# Values of elastic constant C44 and elastic constant C11 calculated for crystals of space group F-43m

The table lists the elastic constant C44 and elastic constant C11 of 15 crystals of space group F-43m, calculated with PBEsol in the unnamed plane-wave code.

```
crystal     C44 (GPa)  C11 (GPa)
TaAlWMo        103.40      234.2
TiAgPtRu        93.58      213.1
TiZn4SiO8       73.90      246.8
SiPb6O8         26.98       55.7
AlCu2Mo         75.81      178.4
LiAgAuSn        46.91       84.4
BaSrTiNbO6      95.64      344.4
TiIrWMo        121.86      440.4
TiMnRhGe       105.54      377.9
TaRuWMo        118.62      456.9
AlNiCu2        125.20      172.3
InNiCu2         80.93      148.5
SiGe6O8         30.43       60.2
SiSn6O8         27.75       61.5
SnTeS            6.93       47.0
```

- The lowest elastic constant C11, 47.0 GPa, belongs to SnTeS, and the highest, 456.9 GPa, to TaRuWMo.
- Crystals with a higher elastic constant C11 tend to have a higher elastic constant C44 as well.
- Compared with AlNiCu2, BaSrTiNbO6 has a higher elastic constant C11 (344.4 GPa against 172.3 GPa) but a lower elastic constant C44 (95.64 GPa against 125.20 GPa), contrary to the trend.
- Along the series SiGe6O8 60.2 GPa, SiSn6O8 61.5 GPa, SiPb6O8 55.7 GPa, only one element changes, moving down a group, but the elastic constant C11 does not change in one direction.
- A mean elastic constant C11 of 377.2 GPa is found for the 3 crystals that contain tungsten, compared with 165.8 GPa for all others.

Not all of these crystals need be realizable, since calculations of this kind do not address synthesis, and some exist only on paper.